### Table of volume per atom and density for crystals that contain boron

For 10 crystals that contain boron I calculated the volume per atom and density with r2SCAN, using the unnamed plane-wave code, and collected the results below. No calculation is behind the mean atomic mass. It is read off the formula.

\begin{tabular}{lrrrr}
\hline
crystal & structure & volume per atom (Å³) & mean atomic mass (u) & density (g/cm³) \\
\hline
In3BAs4 & Cm & 24.3 & 81.87 & 5.59 \\
In3BAs4 & P-43m & 24.1 & 81.87 & 5.64 \\
AlB3Sb4 & I-42m & 20.7 & 68.31 & 5.47 \\
Ga2BAs3 & P3m1 & 19.7 & 62.50 & 5.26 \\
Si2B & Pn-3m & 15.5 & 22.33 & 2.40 \\
AlB2P3 & P3m1 & 14.4 & 23.59 & 2.71 \\
BN & R-3m & 9.4 & 12.41 & 2.18 \\
B3AsN2 & P3m1 & 8.3 & 22.56 & 4.52 \\
BN & P3m1 & 6.0 & 12.41 & 3.45 \\
BC5 & P3m1 & 6.0 & 11.81 & 3.29 \\
\hline
\end{tabular}

- The density runs from 2.18 g/cm³ for BN (R-3m) up to 5.64 g/cm³ for In3BAs4 (P-43m).
- Crystals with a higher mean atomic mass mostly have a higher density as well, though not in every case.
- Si2B and BC5 go against this. Si2B has the higher mean atomic mass of the two (22.33 u against 11.81 u), yet its density is lower: 2.40 g/cm³ against 3.29 g/cm³.
- Why is Si2B less dense than BC5 when its atoms are heavier? They take up more room, 15.5 Å³ per atom compared with 6.0 Å³. Since density is the mean atomic mass divided by the volume per atom, that is enough to explain it.
- Mean density: 5.25 g/cm³ for the 4 crystals that contain arsenic, 3.25 g/cm³ for all others.
- Si2B and B3AsN2 are close in mean atomic mass, 22.33 u against 22.56 u. In density they sit well apart, 2.40 g/cm³ against 4.52 g/cm³.